Electronic permittivity and mean nearest-neighbour distance across crystals that contain nitrogen

The numbers in this table are calculated, not measured: electronic permittivity and mean nearest-neighbour distance for 12 crystals that contain nitrogen, from r2SCAN runs in the unnamed plane-wave code.

```
crystal,structure,electronic relative permittivity,mean nearest-neighbour distance (Å)
Si2GeN4,P1,4.258,1.743
Ti3GeN4O2,P1,5.078,1.816
GaN,zinc blende,5.504,1.948
GaAlN2,C2/m,5.868,2.054
AlN,WC type,5.493,2.069
ScN,zinc blende,6.062,2.110
Sc3AlGaN5,Cm,8.029,2.119
CaMg2N2,P-3m1,5.154,2.212
YSc2AlN4,R3m,8.570,2.226
Hf2SN2,P6_3/mmc,7.927,2.251
Y2Sc3In3N8,Pmm2,8.511,2.293
YSc2InN4,R3m,8.563,2.300
```

YSc2AlN4 comes out with the highest electronic permittivity, 8.570. The lowest electronic permittivity belongs to Si2GeN4, at 4.258. Electronic permittivity and mean nearest-neighbour distance tend to go up together here: where the electronic permittivity is higher, the mean nearest-neighbour distance is mostly larger as well. Not every pair follows it. For GaAlN2 the electronic permittivity is 5.868 and for CaMg2N2 it is 5.154, but the mean nearest-neighbour distance of GaAlN2 (2.054 Å) is smaller than that of CaMg2N2 (2.212 Å). The 3 crystals that contain yttrium have a mean electronic permittivity of 8.548. For the others the mean is 5.930. A close match in electronic permittivity doesn't mean a close mean nearest-neighbour distance. Compare Ti3GeN4O2 (5.078, 1.816 Å) with CaMg2N2 (5.154, 2.212 Å).